This table covers 17 films that contain selenium. For each of them it gives the electron affinity, minimum direct gap and mean nearest-neighbour distance. The values come from r2SCAN calculations run in VASP.

| crystal | crystal structure | film | electron affinity (eV) | minimum direct gap (eV) | mean nearest-neighbour distance (Å) |
|---|---|---|---|---|---|
| Hg3Te2Se(100) | I-4m2 | 9.0 Å | 4.422 | 0.79 | 2.701 |
| PdTeSe(11-20) | P3m1 | 3.9 Å | 4.104 | 1.01 | 2.511 |
| Ge4SnTe4Se(11-20) | R3m | 4.2 Å | 3.963 | 1.07 | 2.732 |
| TlSe(101) | I4/mcm | 5.4 Å | 4.446 | 1.17 | 2.798 |
| InAgSe2(11-20) | P3m1 | 6.4 Å | 4.499 | 1.32 | 2.551 |
| ZnIn2Se4(101) | I-42m | 10.2 Å | 4.587 | 1.46 | 2.476 |
| Sn3TeSe2(11-20) | P-3m1 | 4.4 Å | 3.611 | 1.49 | 2.785 |
| HgSe(10-10) | P3_121 | 9.8 Å | 4.565 | 1.54 | 2.513 |
| SnPb2Se3(11-20) | P-3m1 | 4.3 Å | 3.237 | 1.67 | 2.787 |
| ZnCdSe2(11-20) | R3m | 8.3 Å | 3.978 | 2.03 | 2.464 |
| Zn5Te4Se(010) | Cm | 6.4 Å | 3.554 | 2.26 | 2.526 |
| MgCdSeS(11-20) | P3m1 | 12.5 Å | 3.781 | 2.38 | 2.485 |
| Zn3SeS2(010) | Imm2 | 17.3 Å | 3.562 | 2.46 | 2.324 |
| CaSe(001) | rock salt | 11.8 Å | 2.337 | 2.68 | 2.938 |
| LiGaSe2(110) | I-42d | 6.2 Å | 3.331 | 2.81 | 2.376 |
| Mg3Se2S(11-20) | P3m1 | 8.3 Å | 2.988 | 3.53 | 2.450 |
| KSeCN(010) | Pbcm | 16.7 Å | 1.645 | 4.20 | 1.766 |

Where the minimum direct gap is larger, the electron affinity is mostly smaller. HgSe(10-10) and Ge4SnTe4Se(11-20) go against this tendency. HgSe(10-10) has the larger minimum direct gap, 1.54 eV against 1.07 eV. Yet its electron affinity is larger, 4.565 eV against 3.963 eV.

The tendency also fails for ZnIn2Se4(101) relative to Hg3Te2Se(100). Here ZnIn2Se4(101) is the crystal with the larger minimum direct gap, 1.46 eV as opposed to 0.79 eV. Its electron affinity, however, is larger than that of Hg3Te2Se(100), with 4.587 eV as opposed to 4.422 eV. Split the table into the 3 crystals that contain sulfur and the others. The mean minimum direct gap is 2.79 eV in the first group. It is 1.82 eV in the second. The largest minimum direct gap in the table belongs to KSeCN(010), with 4.20 eV. The smallest belongs to Hg3Te2Se(100), with 0.79 eV.